Using VASP, I obtained the elastic constant C13 and Young's modulus of 8 crystals of space group I-4m2 at the PBEsol level. These calculated values are listed in the table.

```
crystal	C13 (GPa)	Young's modulus (GPa)
Al2GaN3	155	287.5
ZrHfO4	146	121.8
AlB2AsP2	74	213.3
AlIn2N3	130	178.6
Al2GaAs3	53	102.3
ZrHfS4	23	72.5
Al5Sb2P3	54	94.4
Al2GaP3	64	121.4
```

- Of the crystals in the table, Al2GaN3 has the highest Young's modulus, 287.5 GPa, and ZrHfS4 has the lowest, 72.5 GPa.
- On the whole, the Young's modulus rises with the elastic constant C13: where the elastic constant C13 is higher, the Young's modulus is mostly higher too.
- An exception is ZrHfO4: its elastic constant C13 of 146 GPa is higher than that of AlB2AsP2 (74 GPa), but its Young's modulus is lower, 121.8 GPa compared with 213.3 GPa.
- The Young's modulus decreases steadily along the series Al2GaN3 287.5 GPa, Al2GaP3 121.4 GPa, Al2GaAs3 102.3 GPa, in which a single element moves down its group.